Below are the calculated work function and density of states near the Fermi level of 7 films that contain arsenic. All values come from RPBE calculations in GPAW. Structural relaxation was done separately, with PBEsol, before these calculations.

```
crystal             crystal structure                     film  work function (eV)  DOS within 0.2 eV of the Fermi level (states/eV per atom)
Al4In6As5P5(11-20)                  –  10 Å, Al at the surface               4.517                                                       0.46
Cu2AsBr(11-20)                   P3m1                    8.9 Å               4.484                                                       0.53
Ga4In6As5P5(11-20)                  –  10 Å, Ga at the surface               4.637                                                       0.55
ZrCuSiAs(100)                  P4/nmm                    3.6 Å               4.509                                                       0.66
Nb2AsP(010)                      Imm2                    8.5 Å               4.415                                                       0.70
KFe2As2(101)                   I4/mmm                    7.1 Å               3.855                                                       0.75
NbMoAs2(10-10)                  P-3m1                    8.6 Å               4.447                                                       0.76
```

Of the crystals listed, Ga4In6As5P5(11-20) has the largest work function (4.637 eV) and KFe2As2(101) the smallest (3.855 eV). Crystals with a higher density of states near the Fermi level mostly have a smaller work function. The tendency fails for Ga4In6As5P5(11-20) and Al4In6As5P5(11-20). Although Ga4In6As5P5(11-20) has the higher density of states near the Fermi level, 0.55 states/eV per atom against 0.46 states/eV per atom, its work function of 4.637 eV is larger than the 4.517 eV of Al4In6As5P5(11-20).